Crystals of space group P3m1: Fermi velocities

For this exercise I calculated the Fermi velocities of 7 crystals of space group P3m1 with PBE, running GPAW, and collected the results in the table below. The mean atomic mass column is taken from the formula, not from the calculations.

```
crystal   mean atomic mass (u)  mean Fermi velocity (×10⁵ m/s)
NbVB                      51.6                           3.091
MgCuSe2                   61.4                           3.232
SiSn2C                    69.4                           3.461
Cd2TeO                    92.1                           3.576
TaWC2                     97.2                           3.713
GaInBiP                  106.1                           3.732
InNiAuSn                 122.3                           7.289
```

The order by mean atomic mass and the order by Fermi velocity are identical for every crystal in the table.